**Work function and surface energy computed for a set of films that contain copper**

Below are calculated work function and surface energy for 10 films that contain copper. The method throughout is r2SCAN, and the code is VASP.

| crystal | crystal structure | film | work function (eV) | surface energy (J/m²) |
|---|---|---|---|---|
| Cu2AsCl(11-20) | P3m1 | 10.0 Å | 5.314 | 0.03 |
| Cu2SiTe3(100) | Imm2 | 6.3 Å | 5.241 | 0.31 |
| NiCuSb2(10-10) | P-3m1 | 3.5 Å | 4.882 | 0.59 |
| NiCu2(110) | fluorite | 5.6 Å | 4.836 | 1.47 |
| Al3Cu2(11-20) | P-3m1 | 6.1 Å | 4.660 | 1.12 |
| CuAg2Sn(010) | P2_1/m | 9.1 Å | 4.534 | 0.74 |
| CuAg(001) | P2_1/m | 17.9 Å | 4.315 | 1.19 |
| LaCuAuGe2(100) | I-4m2 | 6.4 Å | 3.937 | 1.26 |
| Al6CuRu2(100) | C2/m | 8.4 Å | 3.870 | 1.68 |
| Lu4Zn2CuIr(10-10) | R-3m | 6.9 Å | 3.386 | 1.48 |

No crystal in the table has a surface energy above that of Al6CuRu2(100) (1.68 J/m²) or below that of Cu2AsCl(11-20) (0.03 J/m²). Crystals with a larger work function tend to have a lower surface energy, though this is a tendency and not a strict rule. An exception to watch for is NiCu2(110). Its work function of 4.836 eV is above the 4.534 eV of CuAg2Sn(010), and still its surface energy (1.47 J/m²) is higher than that of CuAg2Sn(010) (0.74 J/m²). Although NiCuSb2(10-10) and NiCu2(110) are close in work function (4.882 eV and 4.836 eV), they are well apart in surface energy (0.59 J/m² and 1.47 J/m²).